Crystals of four elements: minimum direct gap and effective electron mass

This brief covers 11 crystals of four elements. Their minimum direct gap and effective electron mass, as listed in the table, were calculated with BLYP in SIESTA. All calculations start from geometries previously relaxed with PBE. The mean atomic mass is not a calculated result but follows directly from the chemical formula. It should be borne in mind that such calculations do not show whether every crystal listed can be synthesised. Some are known only as computed structures.

| crystal | structure | mean atomic mass (u) | minimum direct gap (eV) | electron mass (mₑ) |
|---|---|---|---|---|
| Al4GaAs4P | R3m | 51 | 1.34 | 0.11 |
| Y2Ni2BiSb | R3m | 104 | 1.05 | 0.78 |
| Y3AlIn2N6 | P4mm | 51 | 0.46 | 0.13 |
| Mg2TiGeO6 | R3 | 27 | 3.18 | 1.30 |
| CsAgAuCl3 | Ama2 | 91 | 2.00 | 0.88 |
| Al2Ga3AsP4 | R3m | 46 | 1.39 | 0.13 |
| YScInN3 | P3m1 | 48 | 2.12 | 0.49 |
| Sc2AlGaO6 | R3 | 28 | 4.13 | 0.65 |
| ScGaIn3N5 | R3m | 53 | 0.46 | 0.10 |
| NaHf2HO5 | Cm | 51 | 3.03 | 0.64 |
| Y3GaIn2N6 | P4mm | 54 | 0.42 | 0.10 |

The minimum direct gap ranges from 0.42 eV for Y3GaIn2N6 to 4.13 eV for Sc2AlGaO6. Crystals with a larger effective electron mass tend to have a larger minimum direct gap as well. Y2Ni2BiSb and YScInN3 run against this tendency. The effective electron mass of Y2Ni2BiSb is larger (0.78 mₑ against 0.49 mₑ), yet its minimum direct gap is smaller (1.05 eV against 2.12 eV). A further exception concerns CsAgAuCl3 and Sc2AlGaO6. CsAgAuCl3 has the larger effective electron mass (0.88 mₑ against 0.65 mₑ), yet its minimum direct gap (2.00 eV) is smaller than that of Sc2AlGaO6 (4.13 eV). For the 3 crystals that contain oxygen, the minimum direct gap averages 3.45 eV. The remaining crystals average 1.16 eV.